Table below has 10 films with (10-10) faces that contain phosphorus. Columns: ionisation energy and band gap. All values calculated with HSE06@PBE in GPAW. Before these runs, all structures were relaxed with PBE.

| crystal | crystal structure | film | ionisation energy (eV) | band gap (eV) |
|---|---|---|---|---|
| BP(10-10) | wurtzite | 13.8 Å | 5.3 | 1.252 |
| AlP(10-10) | wurtzite | 13.5 Å | 6.1 | 2.520 |
| AlGa2In3As3P3(10-10) | P31m | 6.2 Å | 5.7 | 1.516 |
| In2AsP(10-10) | – | 8 Å, P at the surface | 5.6 | 1.480 |
| LiMgP(10-10) | P-62m | 17.0 Å | 4.3 | 1.143 |
| InP(10-10) | wurtzite | 14.5 Å | 5.5 | 1.459 |
| GaP(10-10) | wurtzite | 13.4 Å | 5.7 | 2.068 |
| Ga5InAs3P3(10-10) | P31m | 12.0 Å | 5.5 | 1.867 |
| Al3Ga3Sb3As2P(10-10) | P31m | 12.5 Å | 5.0 | 1.143 |
| GaIn5P6(10-10) | P31m | 12.5 Å | 5.6 | 1.800 |

Trend: larger band gap, higher ionisation energy. It holds for most rows, not all. One case that does not fit: Ga5InAs3P3(10-10) against AlGa2In3As3P3(10-10). The band gap of Ga5InAs3P3(10-10) is larger (1.867 eV against 1.516 eV). Its ionisation energy is lower (5.5 eV against 5.7 eV).